Below are 12 crystals of four elements. For each, the table gives maximum zone-centre phonon frequency without LO shift and volume per atom, calculated with PBEsol in the unnamed plane-wave code.

| crystal | max. phonon at Γ, no LO shift (cm⁻¹) | volume per atom (Å³) |
|---|---|---|
| ZrSiGeN4 (Cm) | 953 | 10.86 |
| KLiTa2O6 (R3) | 935 | 12.29 |
| SrHf2PbO6 (I-42m) | 807 | 13.63 |
| BaCaTi2O6 (P4mm) | 807 | 12.01 |
| TiTaVC3 (Imm2) | 700 | 9.91 |
| AlRuWC (P-6m2) | 670 | 12.11 |
| Sr2MnSnO6 (P-3m1) | 644 | 13.86 |
| AlCuSeS (I2_12_12_1) | 411 | 19.59 |
| Al3CoNiCu (Cmcm) | 408 | 12.16 |
| SrMg2AlIn (I4mm) | 275 | 26.21 |
| CeGaNi2As (I4mm) | 258 | 16.04 |
| CdHgSnSe3 (P3m1) | 179 | 31.07 |

- Crystals with a larger volume per atom mostly have a lower maximum zone-centre phonon frequency without LO shift. The trend is not strict.
- Take KLiTa2O6 and TiTaVC3. KLiTa2O6 has the larger volume per atom, 12.29 Å³ against 9.91 Å³. But its maximum zone-centre phonon frequency without LO shift is higher, 935 cm⁻¹ against 700 cm⁻¹.
- The same happens with SrHf2PbO6 and AlRuWC. Here SrHf2PbO6 has a larger volume per atom (13.63 Å³, compared with 12.11 Å³ for AlRuWC). Its maximum zone-centre phonon frequency without LO shift, however, is higher. The values are 807 cm⁻¹ for SrHf2PbO6 and 670 cm⁻¹ for AlRuWC.
- The highest maximum zone-centre phonon frequency without LO shift belongs to ZrSiGeN4 (953 cm⁻¹). The lowest maximum zone-centre phonon frequency without LO shift belongs to CdHgSnSe3 (179 cm⁻¹).
- By volume per atom, BaCaTi2O6 and Al3CoNiCu are almost equal (12.01 Å³ and 12.16 Å³). By maximum zone-centre phonon frequency without LO shift, they are not: 807 cm⁻¹ against 408 cm⁻¹.